## Crystals of the NiAs type: calculated density of states near the Fermi level and mean nearest-neighbour distance

I ran AM05 calculations in VASP for 10 crystals of the NiAs type, and the table below gives the density of states near the Fermi level and mean nearest-neighbour distance that came out of them. The mean atomic mass follows from the formula of each crystal and is not one of the calculated results.

```
crystal,DOS within 0.2 eV of the Fermi level (states/eV per atom),mean atomic mass (u),mean nearest-neighbour distance (Å)
MnBi,0.532,131.96,2.81
PtBi,0.466,202.03,2.80
PtSb,0.450,158.42,2.74
PtSn,0.361,156.90,2.73
PtAs,0.471,135.00,2.61
TiGe,0.588,60.25,2.60
HfN,0.377,96.25,2.28
TaN,0.249,97.48,2.22
NbN,0.200,53.46,2.21
MoN,0.452,54.98,2.16
```

The mean atomic mass follows the mean nearest-neighbour distance fairly well, in the sense that crystals whose mean nearest-neighbour distance is larger mostly have a higher mean atomic mass too. MnBi and PtSb go against the trend. With a mean nearest-neighbour distance of 2.81 Å, MnBi lies above PtSb at 2.74 Å, while its mean atomic mass is lower, at 131.96 u against 158.42 u. TiGe is likewise out of line when set next to TaN. It has the larger mean nearest-neighbour distance of the two (2.60 Å, against 2.22 Å for TaN), while its mean atomic mass of 60.25 u is lower than the 97.48 u found for TaN. MnBi and PtBi have nearly the same mean nearest-neighbour distance, 2.81 Å and 2.80 Å, yet their mean atomic masses differ clearly, at 131.96 u and 202.03 u. Of all the crystals in the table, MnBi has the largest mean nearest-neighbour distance, at 2.81 Å, while MoN has the smallest, at 2.16 Å.